# Comparison of crystals that contain magnesium by formation energy, mean nearest-neighbour distance, longitudinal speed of sound and elastic constant C11

The 12 crystals that contain magnesium in the table were treated with PET-MAD-S 1.6 in UPET, and their formation energy, mean nearest-neighbour distance, longitudinal speed of sound and elastic constant C11 are given as calculated.

| crystal | formation energy (eV/atom) | mean nearest-neighbour distance (Å) | longitudinal speed of sound (km/s) | C11 (GPa) |
|---|---|---|---|---|
| MgRh (CsCl type) | −0.48 | 2.67 | 5.36 | 190.6 |
| LiMgAlF6 (P312) | −3.73 | 1.85 | 7.25 | 168.1 |
| MgSiAs2 (R-3m) | −0.16 | 2.60 | 5.58 | 141.0 |
| SrMgSi (P-6m2) | −0.34 | 2.92 | 5.08 | 93.1 |
| Mg5Te4S (I4/mmm) | −1.09 | 2.77 | 4.38 | 91.3 |
| MgCd4Se5 (I-4m2) | −0.90 | 2.63 | 3.69 | 74.2 |
| Mg3Hg2Se5 (I-4m2) | −0.98 | 2.61 | 3.63 | 72.2 |
| MgZnCd2Te4 (P-4m2) | −0.71 | 2.76 | 3.40 | 63.8 |
| MgCu2GeTe4 (I-4) | −0.34 | 2.61 | 3.71 | 63.3 |
| MgZnSnSe4 (I-4) | −0.82 | 2.49 | 3.48 | 44.5 |
| SrMg2Al (P4/mmm) | 0.03 | 3.14 | 4.77 | 40.3 |
| KMg2Ga (F-43m) | 0.18 | 3.23 | 3.39 | 28.6 |

The longitudinal speed of sound ranges from 3.39 km/s for KMg2Ga to 7.25 km/s for LiMgAlF6. Crystals with a higher longitudinal speed of sound tend to have a higher elastic constant C11 as well. The trend does not hold for SrMg2Al relative to Mg3Hg2Se5. The longitudinal speed of sound is higher for SrMg2Al (4.77 km/s) than for Mg3Hg2Se5 (3.63 km/s), while the elastic constant C11 is lower for SrMg2Al (40.3 GPa) than for Mg3Hg2Se5 (72.2 GPa). A mean longitudinal speed of sound of 3.60 km/s is found for the 3 crystals that contain selenium, compared with 4.77 km/s for all others.